**Change in volume per atom, maximum atomic spin moment, gap between filled and empty levels and distance to the site's neighbours of point defects in crystals that contain silver**

For 8 point defects in crystals that contain silver, the following table gives the change in volume per atom, maximum atomic spin moment, gap between filled and empty levels and distance to the site's neighbours as calculated with r2SCAN in the unnamed code.

```json
[
  {"crystal": "GaAgO2", "crystal structure": "Pna2_1", "defect": "Zn-doped, cell of 32 atoms", "change in volume (%)": -0.5, "max. spin moment of an atom (μB)": 0.13, "gap between filled and empty levels (eV)": 0.00, "mean distance to neighbours (Å)": 1.95},
  {"crystal": "ZnAg2I4", "crystal structure": "Pmn2_1", "defect": "Fe-doped, cell of 28 atoms", "change in volume (%)": 0.2, "max. spin moment of an atom (μB)": 3.51, "gap between filled and empty levels (eV)": 0.93, "mean distance to neighbours (Å)": 2.64},
  {"crystal": "AgGaS2", "crystal structure": "I-42d", "defect": "As-doped, cell of 32 atoms", "change in volume (%)": 0.8, "max. spin moment of an atom (μB)": 0.23, "gap between filled and empty levels (eV)": 0.46, "mean distance to neighbours (Å)": 2.48},
  {"crystal": "VAg3Te4", "crystal structure": "P-43m", "defect": "Cd-doped, cell of 32 atoms", "change in volume (%)": 1.6, "max. spin moment of an atom (μB)": 1.02, "gap between filled and empty levels (eV)": 0.12, "mean distance to neighbours (Å)": 2.79},
  {"crystal": "AlAgTe2", "crystal structure": "I-42d", "defect": "10% Sn", "change in volume (%)": 1.7, "max. spin moment of an atom (μB)": 0.12, "gap between filled and empty levels (eV)": 0.21, "mean distance to neighbours (Å)": 2.92},
  {"crystal": "ZnAg2SiS4", "crystal structure": "Pc", "defect": "In-doped, cell of 32 atoms", "change in volume (%)": 2.3, "max. spin moment of an atom (μB)": 0.23, "gap between filled and empty levels (eV)": 0.15, "mean distance to neighbours (Å)": 2.64},
  {"crystal": "BeAg2SiS4", "crystal structure": "I-4", "defect": "Sb-doped, cell of 40 atoms", "change in volume (%)": 2.7, "max. spin moment of an atom (μB)": 0.13, "gap between filled and empty levels (eV)": 0.26, "mean distance to neighbours (Å)": 2.51},
  {"crystal": "Mg2InAgS4", "crystal structure": "I-42m", "defect": "12.5% Bi", "change in volume (%)": 5.6, "max. spin moment of an atom (μB)": 0.31, "gap between filled and empty levels (eV)": 0.21, "mean distance to neighbours (Å)": 2.81}
]
```

Sorting by gap between filled and empty levels leaves the maximum atomic spin moment scattered without a clear pattern. Of all the crystals in the table, Fe-doped ZnAg2I4 has the largest maximum atomic spin moment at 3.51 μB, while AlAgTe2 with 10% Sn has the smallest maximum atomic spin moment at 0.12 μB.